# Calculated values of volume per atom and formation energy for crystals that contain zinc

Here we gather the calculated volume per atom and formation energy of 13 crystals that contain zinc. Every value was obtained with PET-OMat-S+D3(BJ) using UPET.

```
crystal       structure  volume per atom (Å³)  formation energy (eV/atom)
ZnHgTeSe           P3m1                  28.8                     -0.2564
MgZn3Pb2Se6        P31m                  27.8                     -0.5567
Zn4Te3S              Cm                  25.9                     -0.4619
ZnAl4CdSe8           C2                  24.4                     -0.7796
ZnCd2Cl6           C2/m                  23.9                     -1.3353
ZnCdCl4            P2/m                  23.3                     -1.3311
Cu2ZnSnSe4          I-4                  22.9                     -0.3399
MgZnSeS      I2_12_12_1                  22.5                     -1.0464
ZnAgPS4             I-4                  21.5                     -0.4410
ZnHgNCl            P3m1                  21.0                      0.0568
Zn7Se3S4            R3m                  20.8                     -0.7701
MgZnSe2            R-3m                  19.3                     -0.8357
ZnSCl            P2_1/m                  18.8                     -0.8400
```

The two ends of the table in volume per atom are ZnHgTeSe, with 28.8 Å³, and ZnSCl, with 18.8 Å³, the former having the largest volume per atom and the latter the smallest volume per atom. For this set of crystals, the volume per atom and the formation energy vary largely independently of one another. Cu2ZnSnSe4 and MgZnSeS have nearly the same volume per atom, 22.9 Å³ and 22.5 Å³, yet their formation energy differs clearly, at -0.3399 eV/atom and -1.0464 eV/atom respectively.